A table of crystals that contain tellurium with volume per atom, linear thermal expansion coefficient at 300 K and longitudinal speed of sound

We ran PET-OMAD-S in UPET on 10 crystals that contain tellurium. What came out is the volume per atom, linear thermal expansion coefficient at 300 K and longitudinal speed of sound you see in the table.

```
crystal     structure  volume per atom (Å³)  linear thermal expansion at 300 K (×10⁻⁶/K)  longitudinal speed of sound (km/s)
HfTeS           F-43m                  26.6                                         12.3                               2.869
Li2GaInTe4        I-4                  30.9                                         12.4                               2.988
MgCd3Te4        P-43m                  34.0                                          5.6                               3.203
Ba4TeS3         Pm-3m                  34.7                                         15.8                               3.890
Zn4Te3S         P-43m                  25.6                                          8.6                               3.972
ZnBeTeSe          R3m                  22.2                                          8.0                               4.435
Ca2TeSe        P4/mmm                  28.3                                         13.5                               4.476
IrSbTe          P2_13                  22.0                                          6.9                               4.529
CuBTe2          I-42d                  21.3                                          7.3                               4.543
Be2TeSe         P-4m2                  19.4                                          7.7                               5.073
```

The volume per atom and the longitudinal speed of sound mostly pull in opposite directions. The crystals with the larger volume per atom tend to have the lower longitudinal speed of sound. Here's an exception. The volume per atom of Ba4TeS3, 34.7 Å³, is larger than the 26.6 Å³ of HfTeS. Even so, the longitudinal speed of sound of Ba4TeS3 is higher: 3.890 km/s, where HfTeS has 2.869 km/s. For the longitudinal speed of sound, the two ends are Be2TeSe at 5.073 km/s and HfTeS at 2.869 km/s.